Minimum direct gaps for crystals of space group R-3m

For 8 crystals of space group R-3m, the table lists minimum direct gaps as calculated at the r2SCAN level in VASP. Before these calculations, I relaxed all structures with PBEsol. The mean atomic mass is not a calculated result but follows directly from the formula.

```
crystal   minimum direct gap (eV)  mean atomic mass (u)
CdPb3S4                      0.89                107.78
NaBiS2                       1.97                 74.02
LaTaS2O2                     1.03                 69.33
InAgO2                       1.54                 63.67
Y2In5N7                      1.33                 60.71
GaAgO2                       2.35                 52.40
AlAgO2                       2.54                 41.71
MgZnO2                       3.67                 30.42
```

At the top end of minimum direct gap is MgZnO2 with 3.67 eV. At the bottom end is CdPb3S4 with 0.89 eV. I see a general tendency for the mean atomic mass to decrease as the minimum direct gap increases. NaBiS2 goes against this. Its minimum direct gap is larger than that of Y2In5N7 (1.97 eV against 1.33 eV), yet its mean atomic mass is higher (74.02 u against 60.71 u). Replacing one element by the next in its group lowers the minimum direct gap at every step (AlAgO2 2.54 eV, GaAgO2 2.35 eV, InAgO2 1.54 eV).